For 9 crystals that contain sulfur, the table gives the band gaps as calculated with HSE06 in VASP 6.6.1. The structures were relaxed beforehand with r2SCAN, a different method. The mean atomic mass follows from the formula alone and was not calculated.

\begin{tabular}{lrrr}
\hline
crystal & structure & band gap (eV) & mean atomic mass (u) \\
\hline
MgS2 & R-3m & 2.1 & 29 \\
LaCuS2 & R-3m & 3.4 & 67 \\
Mg6Si2SO & C2/m & 0.3 & 25 \\
SrMgS2 & P4/mmm & 2.5 & 44 \\
ZrS & rock salt & 0.0 & 62 \\
LaAlS3 & cubic perovskite & 0.5 & 52 \\
Ge3Sb2Te3Se2S & Cm & 0.6 & 94 \\
Ni4WMo3S16 & C2 & 0.0 & 51 \\
NaAlTeS & Pmm2 & 1.0 & 52 \\
\hline
\end{tabular}

Across these crystals, mean atomic mass and band gap do not follow each other in any clear way.